The table below lists the elastic constant C33 and minimum optical phonon frequency of 15 crystals of space group P-6m2, calculated with r2SCAN in the unnamed plane-wave code.

| crystal | C33 (GPa) | min. optical phonon at Γ (cm⁻¹) |
|---|---|---|
| AlGaIn2S6 | 154.57 | -110 |
| K2ZnCdSb2 | 25.68 | 30 |
| InAg2Au | 140.78 | 47 |
| HfNb2WN4 | 605.96 | 75 |
| SiGe | 203.89 | 77 |
| BaAlGa | 71.28 | 87 |
| Ni2SeS | 188.64 | 97 |
| NbMoSiC | 333.00 | 113 |
| NbCo6W | 537.96 | 121 |
| RhRu3 | 628.63 | 125 |
| TiAl2Rh | 265.53 | 136 |
| ZrTaN2 | 592.45 | 137 |
| TiNbCo6 | 476.28 | 143 |
| WMo2C3 | 926.58 | 167 |
| Mo2BAs | 497.63 | 201 |

Of all entries, Mo2BAs has the highest minimum optical phonon frequency (201 cm⁻¹) and AlGaIn2S6 the lowest (-110 cm⁻¹). On the whole, the minimum optical phonon frequency follows the elastic constant C33, with a higher elastic constant C33 usually accompanied by a higher minimum optical phonon frequency. Compared with TiAl2Rh, HfNb2WN4 has the higher elastic constant C33 (605.96 GPa against 265.53 GPa), but its minimum optical phonon frequency, 75 cm⁻¹, is lower than the 136 cm⁻¹ of TiAl2Rh. The 3 crystals that contain molybdenum have a mean minimum optical phonon frequency of 160 cm⁻¹, while the others average 80 cm⁻¹.

Imaginary phonon frequencies appear in the table as negative values, and their presence means that the structure is not stable in this form.